# Density, maximum zone-centre phonon frequency without LO shift and Debye temperature in crystals that contain niobium

This entry collects density, maximum zone-centre phonon frequency without LO shift and Debye temperature for 12 crystals that contain niobium. None of the values is measured: I calculated all of them in UPET with PET-OMat-S.

```
crystal              density (g/cm³)  max. phonon at Γ, no LO shift (cm⁻¹)  elastic Debye temperature (K)
NbV2In (Ama2)                  7.677                                243.44                          261.1
Sr3Nb2S7 (C2/m)                3.873                                387.54                          301.6
NbRu2 (cubic Laves)           10.403                                284.37                          379.0
Zr2NbGe6 (C222)                7.407                                244.61                          413.2
NbAlCo2 (P4/mmm)               7.637                                335.01                          469.0
NbVIr2O8 (Cmm2)                8.074                                770.53                          505.1
TiNbRuN3 (P3m1)                7.670                                581.97                          512.4
Ti2TaNbSi8 (Pmm2)              5.582                                441.28                          515.7
Ta3NbC4 (Cmmm)                12.585                                656.93                          549.3
TaNbN2 (P-6)                  10.720                                659.61                          578.6
Nb2W3C2N3 (Pm)                12.411                                666.57                          647.5
Nb2N3 (P-3m1)                  7.084                               1057.26                          729.4
```

I see a general tendency for the Debye temperature to be higher in crystals whose maximum zone-centre phonon frequency without LO shift is higher. The tendency does not hold for NbVIr2O8 and Ta3NbC4: with 770.53 cm⁻¹ the maximum zone-centre phonon frequency without LO shift of NbVIr2O8 is higher than the 656.93 cm⁻¹ of Ta3NbC4, while the Debye temperature of NbVIr2O8, 505.1 K, is lower than that of Ta3NbC4, 549.3 K. Of the crystals listed, Nb2N3 has the highest Debye temperature, 729.4 K, and NbV2In the lowest, 261.1 K.